The table lists the volume per atom and c-axis Drude plasma energy of 12 crystals of space group I4/mmm that contain palladium. All values were calculated with PBE in VASP.

| crystal | volume per atom (Å³) | c-axis Drude plasma energy (eV) |
|---|---|---|
| VPd3 | 14.7 | 3.5 |
| Co2PdPt | 13.4 | 6.1 |
| LaPd2Si2 | 18.5 | 6.1 |
| YPd2Si2 | 17.2 | 6.7 |
| CaPd2Ge2 | 19.3 | 5.7 |
| CoNi2Pd | 12.1 | 5.7 |
| TiPd2 | 15.6 | 3.2 |
| LuPd2 | 18.6 | 4.9 |
| Ti2Pd | 16.2 | 3.9 |
| Hf2Pd | 19.5 | 4.5 |
| NbPd3 | 15.6 | 3.5 |
| CaPd2As2 | 19.5 | 5.8 |

The c-axis Drude plasma energy ranged from 3.2 eV for TiPd2 to 6.7 eV for YPd2Si2. In this set, the volume per atom did not follow the c-axis Drude plasma energy in any clear way.